**Crystals that contain manganese compared by maximum atomic spin moment and density of states near the Fermi level**

The table below gathers 8 crystals that contain manganese and gives their maximum atomic spin moment and density of states near the Fermi level, all calculated with PBEsol in SIESTA 5.4.2. These calculations started from structures already relaxed with PBE.

| crystal | structure | max. spin moment of an atom (μB) | DOS within 0.2 eV of the Fermi level (states/eV per atom) |
|---|---|---|---|
| Mn6GaBi | P-6m2 | 1.994 | 0.95 |
| MnFeNi2 | I-4m2 | 3.171 | 0.72 |
| Ba2MnNiO6 | P4/mmm | 2.329 | 0.98 |
| MnGaCu2Se4 | I-4 | 4.051 | 0.34 |
| Mn3CoB2 | Fmm2 | 1.276 | 1.12 |
| MnNiPd2O4 | C2/m | 2.782 | 0.51 |
| MnPt3 | Cu3Au type | 3.890 | 0.81 |
| MnPtSb | half-Heusler | 4.093 | 0.31 |

Broadly speaking, a larger maximum atomic spin moment goes hand in hand with a lower density of states near the Fermi level in this table. The comparison between MnPt3 and MnNiPd2O4 breaks the pattern. The maximum atomic spin moment is 3.890 μB for MnPt3 and 2.782 μB for MnNiPd2O4, but the density of states near the Fermi level of MnPt3, 0.81 states/eV per atom, is higher than the 0.51 states/eV per atom found for MnNiPd2O4. Of all the crystals listed, Mn3CoB2 has the highest density of states near the Fermi level, namely 1.12 states/eV per atom, and MnPtSb the lowest, namely 0.31 states/eV per atom.

The calculations leave aside whether these crystals can all be synthesised, and indeed some of them are known only on paper.